The table lists the minimum direct gap and effective electron mass of 13 crystals that contain yttrium. All values were calculated with PBEsol in Quantum ESPRESSO 7.5.

\begin{tabular}{lrr}
\hline
crystal & minimum direct gap (eV) & electron mass (mₑ) \\
\hline
YAlO3 (R-3c) & 5.1 & 1.050 \\
Y2Si2O7 (C2/m) & 4.8 & 0.520 \\
YAlO3 (R32) & 4.3 & 0.486 \\
LiYO2 (P2\_1/c) & 4.2 & 0.477 \\
LaYAl2O6 (Fm-3m) & 3.1 & 0.487 \\
Y2Ti2O7 (Fd-3m) & 2.9 & 0.847 \\
YAlIn2O6 (R3) & 2.5 & 0.305 \\
YSc3Ga2N6 (Cm) & 2.0 & 0.300 \\
YAl2InN4 (P2/m) & 1.5 & 0.306 \\
YSc4In3N8 (Pm) & 1.1 & 0.391 \\
KY2CuS4 (Cmcm) & 1.0 & 0.721 \\
Y3InN4 (I4/mmm) & 0.8 & 0.274 \\
YSc4InN6 (P2/m) & 0.4 & 0.246 \\
\hline
\end{tabular}

- The effective electron mass ranges from 0.246 mₑ for YSc4InN6 to 1.050 mₑ for YAlO3 (R-3c).
- The minimum direct gap largely follows the effective electron mass. Crystals with a larger effective electron mass mostly show a larger minimum direct gap.
- An exception is KY2CuS4. Its effective electron mass of 0.721 mₑ is larger than the 0.477 mₑ of LiYO2. Its minimum direct gap of 1.0 eV is smaller than the 4.2 eV of LiYO2.
- Y2Ti2O7 and YAlO3 (R32) also break the trend. Y2Ti2O7 has the larger effective electron mass (0.847 mₑ vs. 0.486 mₑ), yet its minimum direct gap is smaller than that of YAlO3 (R32) (2.9 eV vs. 4.3 eV).